**Crystals of space group Cm: calculated formation energy and mean nearest-neighbour distance**

This table reports calculated formation energy and mean nearest-neighbour distance for 11 crystals of space group Cm. The calculations used PET-MAD-S 1.6+D3(BJ) in UPET. Mean atomic masses were determined from the formulas and are not computed results.

| crystal | mean atomic mass (u) | formation energy (eV/atom) | mean nearest-neighbour distance (Å) |
|---|---|---|---|
| Bi4TeSe5 | 135.8 | −0.43 | 2.9102 |
| BiSbTe2Se | 133.0 | −0.25 | 2.9225 |
| GeSnBi4Se8 | 118.5 | −0.39 | 2.8183 |
| AlGaIn3Sb5 | 105.0 | −0.20 | 2.6963 |
| ZrHf3Se7S | 101.0 | −1.60 | 2.6258 |
| Nb2Br5Cl3 | 69.2 | −1.38 | 2.4812 |
| GaCuBr2Cl2 | 60.7 | −0.93 | 2.3983 |
| Al5Ga3N8 | 28.5 | −1.33 | 1.8925 |
| AsPN2F4 | 26.2 | −1.52 | 1.6100 |
| InB7N8 | 18.9 | −1.00 | 1.4883 |
| AlB5PN5 | 15.2 | −1.03 | 1.5154 |

A higher mean atomic mass generally goes with a larger mean nearest-neighbour distance in this set. The tendency does not hold for Bi4TeSe5 relative to BiSbTe2Se: with 135.8 u against 133.0 u, Bi4TeSe5 has the higher mean atomic mass, but its mean nearest-neighbour distance of 2.9102 Å is smaller than that of BiSbTe2Se, 2.9225 Å. With 2.9225 Å, BiSbTe2Se shows the largest mean nearest-neighbour distance of the crystals listed, whereas InB7N8 shows the smallest mean nearest-neighbour distance, 1.4883 Å.